# Calculated density and volume per atom for crystals of space group Amm2 that contain antimony

The table below lists density and volume per atom for 18 crystals of space group Amm2 that contain antimony. All values are calculated, using PBE in GPAW.

| crystal | density (g/cm³) | volume per atom (Å³) |
|---|---|---|
| Cs4Ag2BiSb | 5.0 | 44.9 |
| Cs2LiSbBr6 | 3.8 | 38.0 |
| K4Ag2BiSb | 4.1 | 36.0 |
| Sr2Zr2Sb3Cl3 | 4.4 | 31.2 |
| In4SbAs3 | 5.4 | 31.1 |
| Ga4BiSb3 | 5.8 | 30.8 |
| In4SbAs2P | 5.2 | 30.2 |
| AlIn3SbAs2P | 4.9 | 28.7 |
| AlGa3Sb3As | 5.0 | 28.3 |
| Ga3InSb2As2 | 5.3 | 28.3 |
| SrZrGaSb | 5.6 | 27.6 |
| Al4SbAs3 | 3.8 | 25.1 |
| Al4SbAs2P | 3.5 | 24.4 |
| K4BiSbO5 | 3.8 | 22.7 |
| Zr3Ta3Sb4 | 10.2 | 21.3 |
| ScHf5FeSb2 | 10.9 | 20.9 |
| In2Ag8AuSb | 10.0 | 19.5 |
| Al2B2SbN3 | 3.4 | 14.5 |

I looked for a relation between volume per atom and density. In this table there isn't a clear one. Mean atomic mass divided by volume per atom gives the density. In u and Å³, the factor 1.6605 converts it to g/cm³. Of all these crystals, ScHf5FeSb2 has the highest density and Al2B2SbN3 the lowest. The values are 10.9 g/cm³ and 3.4 g/cm³.